A table of defect formation energy, maximum shift of a host atom and outward shift of the neighbours for point defects in crystals that contain aluminium

Here we look at 8 point defects in crystals that contain aluminium. For each one, the table gives the defect formation energy, maximum shift of a host atom and outward shift of the neighbours, calculated with PBE using CP2K 2026.2.

| crystal | crystal structure | defect | defect formation energy (eV) | max. shift of a host atom (Å) | mean outward shift of neighbours (Å) |
|---|---|---|---|---|---|
| AlInAsP | Pm | In-on-As antisite (site 2 of 3), cell of 24 atoms | 2.69 | 0.227 | 0.15 |
| Al2Ga3SbAs4 | R3m | Sb-on-As antisite (site 4 of 4), cell of 30 atoms | 0.71 | 0.168 | 0.14 |
| ScAlSb2 | R3m | Sc-on-Al antisite, cell of 28 atoms | -0.65 | 0.168 | 0.13 |
| Al2GaInSb4 | P3m1 | In-on-Ga antisite, cell of 32 atoms | 0.11 | 0.175 | 0.11 |
| Sc2AlGaN4 | P4/mmm | N vacancy (next to 1 Al, 1 Ga and 4 Sc), cell of 31 atoms | 2.72 | 0.283 | 0.02 |
| CaAl2 | cubic Laves | Al-on-Ca antisite, cell of 24 atoms | 0.63 | 0.124 | -0.03 |
| Al2CoRu | Heusler | Ru vacancy, cell of 31 atoms | 1.61 | 0.052 | -0.05 |
| Sc2AlN3 | P-3m1 | Al-on-Sc antisite, cell of 24 atoms | 1.95 | 0.083 | -0.06 |

As a rule, crystals with a larger outward shift of the neighbours also have a larger maximum shift of a host atom, though the rule does not hold in every case. The Sb-on-As antisite in Al2Ga3SbAs4 does not follow this pattern. Its outward shift of the neighbours of 0.14 Å is larger than the 0.02 Å of the N vacancy in Sc2AlGaN4, yet its maximum shift of a host atom, 0.168 Å, is smaller than that of the N vacancy in Sc2AlGaN4 (0.283 Å).

The defect energies below assume that atoms are exchanged with the pure elements. The defects themselves are neutral.